Density, mean nearest-neighbour distance and band gap of crystals that contain indium

This page collects the calculated density, mean nearest-neighbour distance and band gap of 18 crystals that contain indium, obtained with MS2 in GPAW. Mean atomic mass is fixed by the formula and is not a result of the calculations.

```
crystal      structure  density (g/cm³)  mean nearest-neighbour distance (Å)  mean atomic mass (u)  band gap (eV)
InPt3       Cu3Au type             18.4                                2.816                 175.0           0.00
InPd         CsCl type             10.7                                2.811                 110.6           0.00
In2Ag2Au          Aea2             10.4                                2.744                 128.5           0.00
ScInPd2        Heusler              9.0                                2.818                  93.2           0.00
InN            WC type              8.3                                2.354                  64.4           0.00
InSn         CsCl type              7.6                                3.211                 116.8           0.00
ScIn3N4          P-43m              6.1                                2.125                  55.7           1.10
In4SeC2S           I-4              5.8                                2.298                  74.3           0.63
InCuSe2          P-4m2              5.7                                2.463                  84.1           0.00
In4SbAs3         P-43m              5.6                                2.668                 100.7           0.00
AlGaIn2As4       P-42m              5.1                                2.512                  78.3           0.71
Ga2InAsP2         P3m1              4.7                                2.437                  65.2           0.61
Al2InSb2As        P3m1              4.7                                2.591                  81.2           0.70
AlIn2AsP2         P3m1              4.4                                2.494                  65.6           1.09
AlInAsP           P3m1              4.3                                2.476                  61.9           1.26
AlIn3P4          P-43m              4.3                                2.448                  61.9           1.71
Al2InAsP2         P3m1              3.7                                2.430                  50.9           0.97
AlInP2             R3m              3.7                                2.410                  50.9           1.67
```

The band gap averages 1.22 eV among the 6 crystals that contain phosphorus and 0.26 eV among the rest. A larger band gap tends to go with a lower mean atomic mass. Al2InSb2As and InN are an exception. With 0.70 eV against 0.00 eV, Al2InSb2As has the larger band gap, yet its mean atomic mass of 81.2 u is higher than the 64.4 u of InN. AlGaIn2As4 also deviates. Its band gap of 0.71 eV is larger than the 0.61 eV of Ga2InAsP2, but its mean atomic mass of 78.3 u is higher than the 65.2 u of Ga2InAsP2.